The table lists the gap between filled and empty levels, defect formation energy and outward shift of the neighbours of 12 point defects in crystals that contain fluorine, calculated with PBEsol in VASP 6.6.1.

| crystal | crystal structure | defect | gap between filled and empty levels (eV) | defect formation energy (eV) | mean outward shift of neighbours (Å) |
|---|---|---|---|---|---|
| CoF2 | P4_2/mnm | Co vacancy, cell of 23 atoms | 0.000 | 0.85 | 0.186 |
| AgAuF4 | I4/mcm | F vacancy, cell of 23 atoms | 0.072 | 2.93 | -0.063 |
| MnNi3F8 | P2/m | F vacancy (site 4 of 4), cell of 23 atoms | 0.405 | 4.35 | -0.022 |
| Zr3PbO4F6 | Fm-3m | F vacancy, cell of 27 atoms | 0.000 | 5.71 | 0.123 |
| Rb2CaZnF6 | P4/mmm | Rb vacancy, cell of 29 atoms | 0.000 | 5.88 | 0.108 |
| BaBrF | P4/nmm | F vacancy, cell of 23 atoms | 0.490 | 6.28 | 0.038 |
| Mg3FeF8 | Cmmm | F vacancy (site 2 of 3), cell of 23 atoms | 0.000 | 6.50 | 0.243 |
| Li2ZrF6 | P-31m | Li vacancy, cell of 26 atoms | 0.000 | 7.45 | 0.121 |
| MgF2 | P4_2/mnm | Mg vacancy, −2.4% biaxial strain in the (001) plane, cell of 23 atoms | 0.000 | 12.96 | 0.139 |
| CsCaF3 | cubic perovskite | Ca vacancy, cell of 34 atoms | 0.000 | 13.69 | 0.151 |
| SrCaF4 | R-3m | Ca vacancy, cell of 23 atoms | 0.000 | 13.87 | 0.186 |
| AlF3 | ReO3 type | Al vacancy, cell of 31 atoms | 0.148 | 17.98 | 0.012 |

Among these crystals, the outward shift of the neighbours was largest for the F vacancy in Mg3FeF8, with 0.243 Å, and smallest for the F vacancy in AgAuF4, with -0.063 Å. In general, a larger gap between filled and empty levels went together with a smaller outward shift of the neighbours, although not in every case. One deviation concerned the F vacancy in BaBrF and the F vacancy in AgAuF4. Although the F vacancy in BaBrF had the larger gap between filled and empty levels, with 0.490 eV against 0.072 eV, its outward shift of the neighbours (0.038 Å) was larger than that of the F vacancy in AgAuF4 (-0.063 Å).